Maximum atomic spin moment and density of states near the Fermi level for single layers

For 14 single layers we ran r2SCAN calculations in GPAW 26.7.0. The table shows the resulting maximum atomic spin moment and density of states near the Fermi level. Structure relaxation was done beforehand, using PBE.

```
crystal    max. spin moment of an atom (μB)  DOS within 0.2 eV of the Fermi level (states/eV per atom)
TiCl3                                   0.8                                                      0.826
FeCl2                                   3.5                                                      0.737
TiCdNiTe4                               0.9                                                      0.673
CrSe2                                   2.6                                                      0.598
VCl3                                    1.9                                                      0.584
ZrTaMoTe6                               1.6                                                      0.499
VSe2                                    1.3                                                      0.443
ZrTaMoSe6                               1.7                                                      0.438
Re3Se5S                                 0.6                                                      0.437
Hf2VSe6                                 1.4                                                      0.342
VS2                                     1.0                                                      0.311
Mn2BiPS6                                3.8                                                      0.304
ZrTaMoS6                                1.8                                                      0.283
Hf2VSe2S4                               1.2                                                      0.239
```

Knowing the maximum atomic spin moment of one of these crystals tells you little about its density of states near the Fermi level. Mn2BiPS6 comes out on top in maximum atomic spin moment, at 3.8 μB, while Re3Se5S sits at the bottom with 0.6 μB.